Crystals of three elements: longitudinal speed of sound and density

The longitudinal speed of sound and density of 16 crystals of three elements were calculated with Stillinger-Weber. The program was LAMMPS 22 Jul 2025. The results are in the table.

\begin{tabular}{lrrr}
\hline
crystal & structure & longitudinal speed of sound (km/s) & density (g/cm³) \\
\hline
HgCdSe2 & P3m1 & 3.49 & 7.0 \\
ZnCd4S5 & Cm & 4.88 & 4.7 \\
CdHgS2 & P3m1 & 4.15 & 6.3 \\
CdZnS2 & P3m1 & 5.36 & 4.5 \\
Hg5Te4Se & I-4m2 & 2.81 & 8.1 \\
HgCdTe2 & P6\_3mc & 3.06 & 7.0 \\
Zn5Te2Se3 & R3m & 4.73 & 5.4 \\
Cd4SeS3 & Amm2 & 4.67 & 5.1 \\
ZnCd3Se4 & Cm & 4.20 & 5.7 \\
Zn2HgS3 & I-4m2 & 4.38 & 5.5 \\
ZnHg2Te3 & I-4m2 & 3.01 & 7.4 \\
Cd4HgTe5 & R3m & 3.27 & 6.3 \\
Cd3SeS2 & I-4m2 & 4.59 & 5.2 \\
Hg5Te4Se & R3m & 2.81 & 8.1 \\
ZnCd2Se3 & P3m1 & 4.17 & 5.6 \\
CdHgS2 & P6\_3mc & 4.15 & 6.3 \\
\hline
\end{tabular}

Now group the crystals. Those that contain mercury number 9. Their longitudinal speed of sound averages 3.46 km/s, against 4.66 km/s for the others. Crystals with a higher density mostly have a lower longitudinal speed of sound. The trend has exceptions. One is HgCdSe2. Its density is 7.0 g/cm³, above the 6.3 g/cm³ of Cd4HgTe5. But its longitudinal speed of sound, 3.49 km/s, is higher than the 3.27 km/s of Cd4HgTe5.